# Calculated defect formation energy, density of states near the Fermi level and maximum shift of a host atom of point defects in crystals that contain antimony

This table holds the defect formation energy, density of states near the Fermi level and maximum shift of a host atom of 10 point defects in crystals that contain antimony. All values were computed in the unnamed code at the PBEsol level.

| crystal | crystal structure | defect | defect formation energy (eV) | DOS within 0.4 eV of the Fermi level (states/eV per atom) | max. shift of a host atom (Å) |
|---|---|---|---|---|---|
| Ni2SbAs | P-6m2 | Sb vacancy, cell of 31 atoms | 2.133 | 0.6 | 0.1 |
| In7Sb2As5 | Immm | In vacancy (site 2 of 4), cell of 27 atoms | 1.763 | 0.6 | 0.2 |
| Ta2AgSb3 | P-4m2 | Ag vacancy, cell of 23 atoms | 0.492 | 0.6 | 0.1 |
| NiSbSe | P2_13 | Sb vacancy, cell of 23 atoms | 1.830 | 0.5 | 0.1 |
| GeSb2Se4 | R-3m | Ge-on-Se antisite (next to 3 Ge and 3 Se), cell of 28 atoms | 0.125 | 0.4 | 0.3 |
| Al3InSbAs2P | Amm2 | In-on-Al antisite (next to 2 As, 2 P and 2 Sb), cell of 32 atoms | 0.763 | 0.4 | 0.2 |
| CuAuSb | Pmm2 | Au-on-Cu antisite (12-fold site), cell of 24 atoms | -0.051 | 0.3 | 0.4 |
| Ga2SbAs | R3m | Ga vacancy (next to 4 As), cell of 31 atoms | 2.765 | 0.2 | 0.3 |
| In4SbPN2 | Cm | N vacancy (site 1 of 2), cell of 31 atoms | -1.328 | 0.2 | 1.5 |
| In2SbP | R3m | Sb interstitial, cell of 29 atoms | 2.344 | 0.1 | 2.0 |

As a tendency, the crystals with the higher densities of states near the Fermi level are those with the smaller maximum shifts of a host atom, with some exceptions. This does not hold for the In vacancy in In7Sb2As5 against the Sb vacancy in NiSbSe. With 0.6 states/eV per atom its density of states near the Fermi level is higher than the 0.5 states/eV per atom of the Sb vacancy in NiSbSe, but its maximum shift of a host atom is larger: 0.2 Å compared with 0.1 Å. Averaged over the 3 crystals that contain phosphorus, the maximum shift of a host atom is 1.2 Å. Over the rest it is 0.2 Å. All defects here are neutral. Their energies refer to atoms exchanged with the pure elements.